The following table contains calculated values: the density, lattice parameter a and transverse speed of sound of 7 crystals of space group Pa-3, obtained with PET-MAD-S 1.6 in UPET 0.3.1.

| crystal | density (g/cm³) | a (Å) | transverse speed of sound (km/s) |
|---|---|---|---|
| FeS2 | 5.1 | 5.401 | 4.9 |
| OsS2 | 9.4 | 5.641 | 3.8 |
| PdP2 | 5.9 | 5.744 | 3.5 |
| ZnS2 | 4.1 | 5.941 | 3.1 |
| NiTe2 | 7.9 | 6.408 | 2.1 |
| PdTe2 | 7.9 | 6.720 | 1.4 |
| PtTe2 | 10.0 | 6.682 | 1.0 |

The lattice parameter a and the transverse speed of sound tend to move in opposite directions: where the lattice parameter a is larger, the transverse speed of sound is usually lower. Not every pair follows this pattern. For PdTe2 the lattice parameter a is 6.720 Å and for PtTe2 it is 6.682 Å, so PdTe2 has the larger lattice parameter a, yet the transverse speed of sound of PdTe2, 1.4 km/s, is higher than the 1.0 km/s of PtTe2. The transverse speed of sound ranges from 1.0 km/s for PtTe2 to 4.9 km/s for FeS2.